## Crystals of three elements: net spin moment per atom and formation energy

Here we turn to 10 crystals of three elements. Their net spin moment per atom and formation energy, as calculated with PBE in VASP, are listed in the table that follows. The mean atomic mass in the table is not a result of the calculations but follows directly from the formula.

| crystal | structure | net moment per atom (μB) | formation energy (eV/atom) | mean atomic mass (u) |
|---|---|---|---|---|
| Ti6Ga16Ni7 | Fm-3m | 0.00 | −0.42 | 63 |
| YNi12B6 | R-3m | 0.00 | −0.39 | 45 |
| ZrMn4P2 | P4_2/mnm | 0.00 | −0.74 | 53 |
| Sc5Co2C7 | Cmmm | 0.00 | −0.32 | 30 |
| LuMnC2 | Pnma | 0.00 | −0.08 | 63 |
| CeZnCu | Imm2 | 0.23 | −0.22 | 90 |
| AlCo2Cu3 | Fd-3m | 0.25 | 0.11 | 56 |
| MnCu7Bi4 | Amm2 | 0.28 | 0.12 | 111 |
| Mn8Fe7Ni | Pm-3m | 1.64 | 0.12 | 56 |
| Fe5Pd3Rh2 | P4/mmm | 1.68 | −0.03 | 80 |

The table suggests that the net spin moment per atom generally follows the formation energy: crystals whose formation energy is higher mostly have a net spin moment per atom that is larger too. Looking closely, MnCu7Bi4 and Fe5Pd3Rh2 do not fit the pattern. The formation energy is 0.12 eV/atom for MnCu7Bi4 and −0.03 eV/atom for Fe5Pd3Rh2, while the net spin moment per atom is 0.28 μB for MnCu7Bi4 and 1.68 μB for Fe5Pd3Rh2, so the net spin moment per atom of MnCu7Bi4 is smaller.